## Densities of states near the Fermi level for a set of crystals that contain indium: calculated values

Calculations with AM05 in ABINIT were carried out for 12 crystals that contain indium. The table gives the resulting densities of states near the Fermi level. All calculations were performed on structures that had been relaxed beforehand with PBEsol. The column for mean atomic mass is computed from the formula of each crystal and is independent of the method used.

```
crystal	structure	mean atomic mass (u)	DOS within 0.2 eV of the Fermi level (states/eV per atom)
InBi	Immm	161.9	0.442
InPd3	I4/mmm	108.5	0.436
In2AuSn2	I4/mmm	132.8	0.423
In2CuSn2	I4/mmm	106.1	0.419
InSb	Immm	118.3	0.396
Al5In2	I4/mmm	52.1	0.393
Li2InPd	F-43m	58.8	0.369
InAuO	P4/mmm	109.3	0.326
TaInS2	P-6m2	90.0	0.312
NaInO	P4/mmm	51.3	0.211
InAgO	P4/mmm	79.6	0.184
LiInO	P4/mmm	45.9	0.149
```

A higher mean atomic mass mostly goes together with a higher density of states near the Fermi level in this table. Not every pair follows the trend, however. TaInS2 has a higher mean atomic mass than Al5In2, with 90.0 u compared with 52.1 u, but its density of states near the Fermi level of 0.312 states/eV per atom is lower than the 0.393 states/eV per atom of Al5In2. The tendency likewise fails for InSb relative to InPd3. With values of 118.3 u and 108.5 u, the mean atomic mass of InSb is higher, whereas its density of states near the Fermi level (0.396 states/eV per atom) is lower than that of InPd3 (0.436 states/eV per atom). Averaged over the 4 crystals that contain oxygen, the density of states near the Fermi level is 0.217 states/eV per atom. For the others, the average is 0.399 states/eV per atom. Al5In2 and NaInO have nearly the same mean atomic mass (52.1 u and 51.3 u), yet their densities of states near the Fermi level differ clearly, at 0.393 states/eV per atom and 0.211 states/eV per atom.